# Calculated formation energies for crystals that contain sulfur

Below are formation energies for 9 crystals that contain sulfur. The values come from LDA calculations run in SIESTA. No calculation went into the mean atomic mass. It is taken from the formula.

\begin{tabular}{lrrr}
\hline
crystal & structure & formation energy (eV/atom) & mean atomic mass (u) \\
\hline
AlSnS2F & P4/mmm & -1.5915 & 45.76 \\
TiSeS & P2\_1/m & -1.4468 & 52.97 \\
GaSbS3 & C2/m & -0.5061 & 57.53 \\
GeSeS & Pc & -0.3166 & 61.22 \\
Ba3CaRu2S9 & P-3m1 & -1.3158 & 62.85 \\
NiPtS2 & R3m & -0.4469 & 79.47 \\
In8Te3Se3S2 & Pm & -0.4466 & 100.15 \\
Sn4Te2SeS & Pm & -0.3840 & 105.13 \\
ScSb3Te5S & R3m & -0.4183 & 108.03 \\
\hline
\end{tabular}

As a rule, where the formation energy is higher, the mean atomic mass is higher too. GeSeS and In8Te3Se3S2 go against this. GeSeS has the higher formation energy (-0.3166 eV/atom against -0.4466 eV/atom), yet its mean atomic mass is lower: 61.22 u against 100.15 u.

Split the table into the 3 crystals that contain tellurium and the rest. The mean formation energy is -0.4163 eV/atom in the first group and -0.9373 eV/atom in the second. Of all entries, GeSeS shows the highest formation energy (-0.3166 eV/atom) and AlSnS2F the lowest (-1.5915 eV/atom).